**Calculated elastic constant C12, elastic constant C11 and transverse speed of sound of crystals of space group P3m1**

We calculated the elastic constant C12, elastic constant C11 and transverse speed of sound for 8 crystals of space group P3m1 with PET-OMAD-S+D3(BJ) in UPET, and the results are listed below.

```
crystal     C12 (GPa)  C11 (GPa)  transverse speed of sound (km/s)
AlIn2As3         44.9        105                               2.3
Y2Al3GaN6       148.0        412                               4.7
AlGeP            52.6        144                               3.5
AlGaInP3         53.6        133                               3.0
AlIn2P3          52.5        125                               2.8
AlIn2Sb3         32.8         82                               2.0
In2AsP           51.0        102                               2.2
Mg4SiSn3N8      111.4        227                               3.3
```

There is a tendency here: a higher elastic constant C11 usually goes along with a higher transverse speed of sound. The trend is not followed by Mg4SiSn3N8 and AlGeP. The elastic constant C11 of Mg4SiSn3N8 is higher (227 GPa, against 144 GPa for AlGeP), while the transverse speed of sound of Mg4SiSn3N8, at 3.3 km/s, is lower than the 3.5 km/s of AlGeP. The highest transverse speed of sound belongs to Y2Al3GaN6 (4.7 km/s), and the lowest to AlIn2Sb3 (2.0 km/s). For AlIn2P3 2.8 km/s, AlIn2As3 2.3 km/s, AlIn2Sb3 2.0 km/s, where one element moves down its group and the rest stays the same, the transverse speed of sound drops from each crystal to the next.

One caution: these calculations can't show whether every crystal here can be made. Some are only known on paper.